# Mean nearest-neighbour distance and band gap across crystals that contain scandium

I calculated the mean nearest-neighbour distance and band gap for 13 crystals that contain scandium with r2SCAN, using GPAW 26.7.0, and put the results in the table below.

```
crystal                    mean nearest-neighbour distance (Å)  band gap (eV)
ScIr3 (Cu3Au type)                                      2.7739          0.000
ScNbSi (Fmmm)                                           2.6855          0.000
ScAl8Cu4 (I4/mmm)                                       2.6012          0.000
ScGaAg2 (Heusler)                                       2.8347          0.000
ScAuGe (P6_3mc)                                         2.6796          0.000
Sc2BC2 (I4/mmm)                                         1.7777          0.000
LaScAlN3 (P3m1)                                         2.2671          0.276
ScInN2 (Amm2)                                           2.2562          1.166
LuScAl2S6 (P2_1/c)                                      2.3603          1.228
ScInN2 (Cmmm)                                           2.2509          1.562
LaScO3 (cubic perovskite)                               2.1926          3.291
ScAlN2 (R3m)                                            1.9487          3.424
LaLuSc2O6 (P-3m1)                                       2.1098          3.546
```

- Broadly, the crystals with a larger mean nearest-neighbour distance are the ones with a smaller band gap, though there are exceptions.
- LuScAl2S6 and Sc2BC2 go against it. The mean nearest-neighbour distance of LuScAl2S6 is larger than that of Sc2BC2 (2.3603 Å and 1.7777 Å), but the band gap of LuScAl2S6 is larger: 1.228 eV compared with 0.000 eV.
- Of all the crystals listed, ScGaAg2 has the largest mean nearest-neighbour distance and Sc2BC2 the smallest mean nearest-neighbour distance: 2.8347 Å and 1.7777 Å, respectively.